We start with 7 films with (110) faces. Their density of states near the Fermi level, surface energy, mean nearest-neighbour distance and work function were calculated with PBEsol in VASP 6.6.1, and the table shows the results.

| crystal | crystal structure | film | DOS within 0.2 eV of the Fermi level (states/eV per atom) | surface energy (J/m²) | mean nearest-neighbour distance (Å) | work function (eV) |
|---|---|---|---|---|---|---|
| CuAu(110) | P4/mmm | 16.0 Å | 0.318 | 1.42 | 2.658 | 5.01 |
| Fe(110) | bcc | 7.9 Å | 1.222 | 2.88 | 2.397 | 4.92 |
| V(110) | bcc | 16.7 Å | 1.653 | 2.67 | 2.510 | 4.86 |
| AlPd(110) | CsCl type | 4.3 Å | 0.436 | 1.43 | 2.577 | 4.86 |
| Al3NiPtRh(110) | P4mm | 4.1 Å | 0.683 | 1.81 | 2.510 | 4.99 |
| Al2Cu(110) | antifluorite | 8.1 Å | 0.480 | 1.47 | 2.485 | 4.67 |
| Al4Ni(110) | I4/m | 17.3 Å | 0.479 | 0.85 | 2.531 | 4.40 |

Crystals with a higher surface energy tend to have a higher density of states near the Fermi level as well, although the trend is not strict. CuAu(110) and Al4Ni(110) are an example that does not fit. Although the surface energy of CuAu(110) is higher (1.42 J/m², versus 0.85 J/m² for Al4Ni(110)), its density of states near the Fermi level is lower (0.318 states/eV per atom, versus 0.479 states/eV per atom). Averaged over the 4 crystals that contain aluminium, the density of states near the Fermi level is 0.519 states/eV per atom. For the remaining crystals the average is 1.064 states/eV per atom.